Band gap, ionisation energy and electron affinity for a set of films with (11-20) faces that contain nitrogen

Listed are 13 films with (11-20) faces that contain nitrogen and their band gap, ionisation energy and electron affinity. The calculations used PBEsol and were carried out in VASP 6.6.1. Relaxation of the structures was done earlier, using PBE.

| crystal | crystal structure | film | band gap (eV) | ionisation energy (eV) | electron affinity (eV) |
|---|---|---|---|---|---|
| ZnGeN2(11-20) | R3m | 9.7 Å | 0.28 | 5.405 | 5.122 |
| InN(11-20) | wurtzite | 9.0 Å | 0.37 | 5.415 | 5.042 |
| In2PN(11-20) | P3m1 | 9.7 Å | 0.31 | 5.099 | 4.790 |
| Al2PN(11-20) | P3m1 | 15.7 Å | 0.46 | 4.938 | 4.476 |
| Al2InN3(11-20) | – | 10 Å, In at the surface | 1.10 | 5.279 | 4.178 |
| B2PN(11-20) | P3m1 | 8.7 Å | 0.78 | 4.747 | 3.966 |
| AlBPN(11-20) | P3m1 | 7.9 Å | 1.67 | 5.237 | 3.571 |
| AlN(11-20) | wurtzite | 6.3 Å | 2.71 | 5.897 | 3.185 |
| YAl2InN4(11-20) | P3m1 | 8.5 Å | 1.30 | 4.432 | 3.136 |
| BN(11-20) | wurtzite | 10.2 Å | 3.96 | 6.750 | 2.793 |
| YScInN3(11-20) | P3m1 | 10.1 Å | 0.97 | 3.740 | 2.774 |
| YAl6In2N9(11-20) | – | 10 Å, Y at the surface | 1.44 | 4.063 | 2.627 |
| ScAlN2(11-20) | P3m1 | 8.4 Å | 2.13 | 4.326 | 2.192 |

As a rule here, the electron affinity is smaller in crystals whose band gap is larger. Not every crystal fits. AlBPN(11-20) has the larger band gap (1.67 eV, against 0.97 eV for YScInN3(11-20)) but the larger electron affinity (3.571 eV, against 2.774 eV).

AlN(11-20) and YAl6In2N9(11-20) form a further exception. For AlN(11-20) the band gap is 2.71 eV and for YAl6In2N9(11-20) it is 1.44 eV, so AlN(11-20) has the larger band gap. Even so, the electron affinity of AlN(11-20), 3.185 eV, is larger than that of YAl6In2N9(11-20), 2.627 eV. BN(11-20) has the largest band gap in the table, 3.96 eV. The smallest band gap belongs to ZnGeN2(11-20), at 0.28 eV. The 3 crystals that contain boron have a mean band gap of 2.14 eV. For the others, the mean is 1.11 eV.